Table of ionisation energy and minimum direct gap for films with (100) faces

The table below lists the ionisation energy and minimum direct gap of 17 films with (100) faces. I calculated all values with PBE+D3 in SIESTA. All structures come from an earlier relaxation with PBEsol.

| crystal | crystal structure | film | ionisation energy (eV) | minimum direct gap (eV) |
|---|---|---|---|---|
| SnSiO4(100) | P-42_1m | 8.9 Å | 7.5 | 1.845 |
| Cd2HgF6(100) | Immm | 3.8 Å | 7.4 | 2.775 |
| Ga2O3(100) | C2/m | 11.9 Å | 7.0 | 2.204 |
| Al2O3(100) | C2/m | 11.5 Å | 7.0 | 4.541 |
| MgCd4Se4S(100) | Imm2 | 8.5 Å | 5.7 | 1.795 |
| CsPbBr3(100) | I4/mcm | 4.1 Å | 5.7 | 1.840 |
| CdO(100) | P4_2/mnm | 9.2 Å | 5.5 | 0.469 |
| Al3Ga2As3P2(100) | Imm2 | 4.0 Å | 5.3 | 1.887 |
| Al2In3As5(100) | Imm2 | 4.2 Å | 5.3 | 1.732 |
| Al2Ga2InP5(100) | Imm2 | 7.8 Å | 5.2 | 1.657 |
| Hg5Te4S(100) | Imm2 | 9.1 Å | 5.1 | 1.025 |
| In5SbAs4(100) | I-4m2 | 4.4 Å | 4.7 | 1.266 |
| In5Sb2P3(100) | I-4m2 | 4.3 Å | 4.6 | 1.118 |
| MgSiN2(100) | Pna2_1 | 10.6 Å | 4.6 | 2.357 |
| SiGeSn(100) | Imm2 | 8.3 Å, H-capped | 4.4 | 0.830 |
| Sr2Ca2Bi2O(100) | Imm2 | 4.8 Å | 2.0 | 1.090 |
| BaSrBi(100) | Imm2 | 5.1 Å | 0.6 | 0.287 |

On the whole, the ionisation energy is higher where the minimum direct gap is larger, though not in every case. Compare MgSiN2(100) with CdO(100). Although MgSiN2(100) has the larger minimum direct gap, 2.357 eV against 0.469 eV, its ionisation energy of 4.6 eV is lower than that of CdO(100), 5.5 eV. Of the crystals in the table, 4 contain aluminium. Their mean minimum direct gap is 2.454 eV, while the others average 1.454 eV. The minimum direct gap ranges from 0.287 eV for BaSrBi(100) to 4.541 eV for Al2O3(100).